The table below lists maximum gap near the Fermi level and substitution energy for 7 fluorine-doped crystals. All values are calculated, using PBEsol in Quantum ESPRESSO.

| crystal | crystal structure | defect | max. gap near the Fermi level (eV) | substitution energy (eV) |
|---|---|---|---|---|
| LiNbO3 | R-3 | F-doped, cell of 40 atoms | 3.26 | 0.49 |
| ZrTiPb2O6 | P4mm | F-doped, cell of 30 atoms | 2.57 | 0.34 |
| MgZnCdO3 | P3m1 | F-doped, cell of 24 atoms | 0.69 | -0.06 |
| SiGeO4 | Cmmm | F-doped, cell of 24 atoms | 2.16 | 2.24 |
| Rb4HCl3 | P4/mmm | F-doped, cell of 32 atoms | 3.13 | -1.14 |
| ZnCdSiO4 | I2_12_12_1 | F-doped, cell of 28 atoms | 1.87 | 0.59 |
| Mg4ZnO5 | R-3m | F-doped, cell of 40 atoms | 2.77 | 1.36 |

The highest substitution energy in the table belongs to F-doped SiGeO4 (2.24 eV). The lowest belongs to F-doped Rb4HCl3 (-1.14 eV). Sorting by substitution energy doesn't put the maximum gaps near the Fermi level in any clear order.

For the defects: they are neutral, and atoms go to or come from the pure elements.